# Crystals of four elements: volume per atom and band gap

Listed here are 10 crystals of four elements with their volume per atom and band gap. The values come from calculations with PBE, run in Quantum ESPRESSO. PBE usually gives volumes slightly larger than measured, and so densities slightly too low.

| crystal | structure | volume per atom (Å³) | band gap (eV) |
|---|---|---|---|
| Hf3V2CN4 | R3m | 10.810 | 0.00 |
| Zr2Ti2NbN5 | C2/m | 10.900 | 0.00 |
| LaAl2BiO6 | R32 | 11.087 | 2.70 |
| NaLiAl2O4 | Pc | 11.693 | 4.09 |
| BaTi2PbO6 | P4/mmm | 12.775 | 1.86 |
| TaNbGaCo3 | P-6m2 | 13.232 | 0.00 |
| Zn3CdSe2S2 | Cmm2 | 23.227 | 1.16 |
| Al4SbAsP2 | Amm2 | 23.633 | 0.55 |
| MgHg5Se3S3 | P3m1 | 28.163 | 0.00 |
| AlIn3Sb3N | Pmm2 | 28.772 | 0.00 |

The 3 crystals that contain oxygen have a mean band gap of 2.88 eV. The others average 0.24 eV. In this set, the volume per atom does not follow the band gap in any recognizable way.